We begin with a table of 10 crystals of space group R3m that contain phosphorus and their formation energies. The values come from calculations with PBEsol, carried out in Quantum ESPRESSO. Unlike the other columns, the mean atomic mass does not come from the calculations but from the formula of each crystal.

| crystal | formation energy (eV/atom) | mean atomic mass (u) |
|---|---|---|
| B8AsP3N4 | −0.24 | 19.40 |
| NaPCO | −0.46 | 20.49 |
| Al4AsP2N | −0.50 | 32.35 |
| Al8SbAsP6 | −0.44 | 37.40 |
| Al8Sb4As3P | −0.25 | 59.91 |
| AlIn3P4 | −0.28 | 61.92 |
| Al6InSb5P2 | −0.16 | 67.68 |
| In8SbAs2P5 | −0.16 | 84.06 |
| AlIn3Sb3P | −0.01 | 95.96 |
| In5Sb3P2 | −0.08 | 100.13 |

Crystals with a higher mean atomic mass tend to have a higher formation energy as well. An exception is Al8SbAsP6. Its mean atomic mass (37.40 u) is higher than that of B8AsP3N4 (19.40 u), while its formation energy (−0.44 eV/atom) is lower than that of B8AsP3N4 (−0.24 eV/atom). The mean formation energy is −0.14 eV/atom for the 5 crystals that contain indium, and −0.38 eV/atom for those that do not.